This entry holds the minimum direct gaps of 10 crystals of space group Fm-3m, as calculated with HSE06@PBE in GPAW 26.7.0. These calculations start from structures relaxed earlier with r2SCAN. The mean atomic mass column comes from the formulas, not from the calculations.

```
crystal     mean atomic mass (u)  minimum direct gap (eV)
Cs3Bi                        152                      1.2
Cs2AgSbBr6                    97                      2.7
Rb2AgSbBr6                    88                      2.7
K2AgSbBr6                     79                      2.7
Na2AgSbBr6                    76                      2.7
Cs2PtCl6                      75                      3.4
Rb2AgBiCl6                    70                      3.9
Ba2LiReO6                     56                      3.7
Rb2TaNbO6                     54                      3.6
Sr2CaMoO6                     41                      4.0
```

In most pairs of crystals, the one with the larger minimum direct gap has the lower mean atomic mass. Compare Rb2AgBiCl6 and Rb2TaNbO6: minimum direct gap 3.9 eV and 3.6 eV, mean atomic mass 70 u and 54 u. Here the crystal with the larger minimum direct gap has the higher mean atomic mass, against the trend. Averaged over the 3 crystals that contain oxygen, the minimum direct gap is 3.8 eV. For the rest it is 2.8 eV. The minimum direct gap is largest for Sr2CaMoO6, with 4.0 eV, and smallest for Cs3Bi, with 1.2 eV.